The table lists the volume per atom, bulk modulus and shear modulus of 17 crystals of space group R32, calculated with PET-OMAD-S in UPET 0.3.1.

| crystal | volume per atom (Å³) | bulk modulus (GPa) | shear modulus (GPa) |
|---|---|---|---|
| Mg6As2PBr3 | 25.15 | 43.77 | 15 |
| Mg6AsP2Br3 | 24.66 | 44.38 | 15 |
| GaInS3 | 19.96 | 83.68 | 28 |
| AlInS3 | 19.47 | 88.91 | 36 |
| Zr5Be | 20.29 | 91.56 | 25 |
| Ta3Nb3Al2 | 17.06 | 153.79 | 57 |
| Ta3Nb3Pb2 | 18.69 | 159.42 | 40 |
| Zr3Mo3Si2 | 16.55 | 164.26 | 80 |
| Sc5AlN6 | 12.61 | 166.71 | 76 |
| Nb3Al2W3 | 16.05 | 191.52 | 86 |
| Ta3P2C | 14.14 | 230.10 | 117 |
| Al2Ru3Mo3 | 14.31 | 233.36 | 97 |
| Mo3PC2 | 11.58 | 291.84 | 166 |
| Ta2NbN3 | 10.65 | 309.23 | 197 |
| TaV2N3 | 9.20 | 310.55 | 223 |
| Ru11Mo | 13.46 | 319.98 | 177 |
| VW2N3 | 9.55 | 349.98 | 159 |

Among the 4 crystals that contain nitrogen, the shear modulus averages 164 GPa, against 72 GPa among the others. A general tendency is seen: as the bulk modulus becomes higher, the shear modulus mostly becomes higher too. One departure from this is found for VW2N3 compared with Ta2NbN3. The bulk modulus is higher for VW2N3 (349.98 GPa against 309.23 GPa), but the shear modulus is lower (159 GPa against 197 GPa).